Nickel-doped crystals: substitution energy, change in volume per atom and distance to the site's neighbours

Here we list substitution energy, change in volume per atom and distance to the site's neighbours for 12 nickel-doped crystals. The calculations used HSE06 and were run in the unnamed code.

| crystal | crystal structure | defect | substitution energy (eV) | change in volume (%) | mean distance to neighbours (Å) |
|---|---|---|---|---|---|
| AlN | zinc blende | Ni-doped, cell of 54 atoms | 4.417 | 0.2 | 1.931 |
| Cu3AsS4 | Pmn2_1 | Ni-doped, cell of 32 atoms | 1.082 | -1.0 | 2.217 |
| CuPSe | Pnma | Ni-doped, cell of 24 atoms | 0.406 | -1.8 | 2.268 |
| CoSi2 | fluorite | Ni-doped, cell of 48 atoms | 1.724 | 0.0 | 2.294 |
| PdSe2 | Pa-3 | Ni-doped, cell of 24 atoms | 0.291 | -1.9 | 2.474 |
| AlCu | C2/m | Ni-doped, cell of 30 atoms | -0.992 | -0.7 | 2.564 |
| Al3Cu2 | P-3m1 | Ni-doped, cell of 30 atoms | -1.583 | -0.8 | 2.580 |
| TaAlCo2 | Heusler | Ni-doped, cell of 32 atoms | -0.262 | 0.3 | 2.594 |
| Cu3Ge | P6_3/mmc | Ni-doped, cell of 24 atoms | -0.242 | -0.9 | 2.596 |
| Rh | fcc | Ni-doped, cell of 27 atoms | 0.672 | -0.6 | 2.660 |
| CuPt7 | Fm-3m | Ni-doped, cell of 32 atoms | 0.154 | -0.9 | 2.701 |
| Sb | R-3m | Ni-doped, cell of 32 atoms | 1.213 | -3.4 | 2.772 |

The change in volume per atom is largest for Ni-doped TaAlCo2 and smallest for Ni-doped Sb. The values are 0.3 % and -3.4 %. Knowing the distance to the site's neighbours of a crystal here does not help predict its change in volume per atom. Defect energies refer to neutral defects. Any atom added or removed comes from or goes to its pure element.